Calculated band gap and electron affinity for films with (110) faces

Below are the band gap and electron affinity of 7 films with (110) faces. All values were calculated with rev-vdW-DF2 in CP2K. Before these calculations, the structures were relaxed with a different method, r2SCAN.

```json
[
  {"crystal": "TaC(110)", "crystal structure": "zinc blende", "film": "6.8 Å", "band gap (eV)": 0.2, "electron affinity (eV)": 4.3},
  {"crystal": "SrSe(110)", "crystal structure": "rock salt", "film": "13.2 Å", "band gap (eV)": 1.7, "electron affinity (eV)": 2.6},
  {"crystal": "Si2GeC(110)", "crystal structure": "I-42d", "film": "3.5 Å", "band gap (eV)": 0.7, "electron affinity (eV)": 4.4},
  {"crystal": "SiO2(110)", "crystal structure": "C222_1", "film": "4.3 Å", "band gap (eV)": 5.5, "electron affinity (eV)": 3.0},
  {"crystal": "CsYHgSe3(110)", "crystal structure": "Cmcm", "film": "4.1 Å", "band gap (eV)": 1.5, "electron affinity (eV)": 3.4},
  {"crystal": "ZnSnSb2(110)", "crystal structure": "I-42d", "film": "4.5 Å", "band gap (eV)": 0.6, "electron affinity (eV)": 4.3},
  {"crystal": "Cs2YAgF6(110)", "crystal structure": "Fm-3m", "film": "6.6 Å", "band gap (eV)": 3.0, "electron affinity (eV)": 3.4}
]
```

- Among these crystals, the electron affinity is largest for Si2GeC(110) (4.4 eV) and smallest for SrSe(110) (2.6 eV).
- The band gap and the electron affinity tend to move in opposite directions: a larger band gap usually goes with a smaller electron affinity.
- Si2GeC(110) goes against this tendency: its band gap is larger than that of TaC(110) (0.7 eV against 0.2 eV), yet its electron affinity is larger (4.4 eV against 4.3 eV).